For 7 films that contain oxygen we calculated the electron affinity, band gap and ionisation energy with BEEF-vdW, running VASP, and the results are summarised below. The crystal structures had been relaxed beforehand with HSE06.

```
crystal           crystal structure    film  electron affinity (eV)  band gap (eV)  ionisation energy (eV)
LaZnPO(100)                  P4/nmm  10.0 Å                    3.03          1.094                   4.123
SnO2(110)                      Pbcn   7.3 Å                    6.00          1.579                   7.577
AlCuO2(10-10)              P6_3/mmc   7.4 Å                    3.61          1.427                   5.036
RbReO4(001)                  I4_1/a   6.5 Å                    3.27          4.518                   7.783
LaBiTeO2(100)                  I4mm   8.1 Å                    2.74          1.390                   4.134
Ba3MoO6(010)                   C2/m   6.0 Å                    2.55          2.024                   4.576
La2MgHfO6(11-20)                R-3   5.7 Å                    2.54          3.264                   5.803
```

The highest ionisation energy belongs to RbReO4(001) (7.783 eV), the lowest ionisation energy to LaZnPO(100) (4.123 eV). The ionisation energy generally follows the band gap: where one is larger, the other is usually higher. Compare Ba3MoO6(010) and SnO2(110): 2.024 eV against 1.579 eV for the band gap, but 4.576 eV against 7.577 eV for the ionisation energy, so the ionisation energy of Ba3MoO6(010) is lower despite its larger band gap. Of the crystals listed, 3 contain lanthanum. Their mean ionisation energy is 4.687 eV, compared with 6.243 eV for the rest.